### Calculated bulk modulus, elastic constant C44 and Poisson's ratio of crystals that contain nitrogen

Data: bulk modulus, elastic constant C44 and Poisson's ratio of 12 crystals that contain nitrogen, each value calculated in UPET 0.3.1 with PET-OMat-S.

| crystal | structure | bulk modulus (GPa) | C44 (GPa) | Poisson's ratio |
|---|---|---|---|---|
| Sc2AlN3 | I4/mmm | 197.9 | 173.7 | 0.1924 |
| Y4TaN5 | I4 | 150.0 | 112.4 | 0.1936 |
| Nb2N3 | P-3m1 | 296.1 | 146.8 | 0.2629 |
| Zr4HfN5 | I4/m | 240.2 | 102.5 | 0.2704 |
| AlIn3N4 | P-43m | 134.7 | 97.2 | 0.2786 |
| ScGa5N6 | P-4m2 | 158.5 | 90.7 | 0.2810 |
| TaVCN | P-6 | 277.9 | 138.0 | 0.2960 |
| Hf3Sn3N8 | R-3m | 180.3 | 70.2 | 0.3064 |
| GaIn2Sb2N | P3m1 | 45.8 | 16.8 | 0.3351 |
| NbMoN | P3m1 | 223.9 | 51.8 | 0.3413 |
| Ti3Si3N8 | P-6 | 179.9 | 48.8 | 0.3537 |
| Cd2Cu2N | P4/mmm | 67.6 | 3.4 | 0.3884 |

A higher elastic constant C44 generally goes with a lower Poisson's ratio. TaVCN and Zr4HfN5 run against this tendency. TaVCN has the higher elastic constant C44, 138.0 GPa against 102.5 GPa, but its Poisson's ratio, 0.2960, is higher than the 0.2704 of Zr4HfN5. Highest value of Poisson's ratio: Cd2Cu2N, 0.3884. Lowest value: Sc2AlN3, 0.1924.